Using PBE in CP2K, the effective electron mass and band gap were calculated for 7 crystals that contain oxygen, and these values make up the table below.

```
crystal,electron mass (mₑ),band gap (eV)
V2CdO6 (C2/m),3.73,2.47
La4Zr3O12 (R-3),1.36,3.97
SnCO4 (P2_1),0.49,1.70
Zr3GeO8 (Immm),0.64,1.97
SiGeSn2O8 (Pmmm),0.20,1.08
LaTaO4 (P2/c),1.47,3.99
MgZn2WO6 (I4/m),0.32,1.57
```

The band gap ranges from 1.08 eV for SiGeSn2O8, which has the smallest band gap, up to 3.99 eV for LaTaO4, which has the largest band gap. There is a tendency in the table for a larger band gap to go together with a larger effective electron mass, even if not every crystal fits it. When La4Zr3O12 and V2CdO6 are compared, the tendency is reversed: La4Zr3O12 has the larger band gap, 3.97 eV against 2.47 eV, yet its effective electron mass is smaller, 1.36 mₑ against 3.73 mₑ.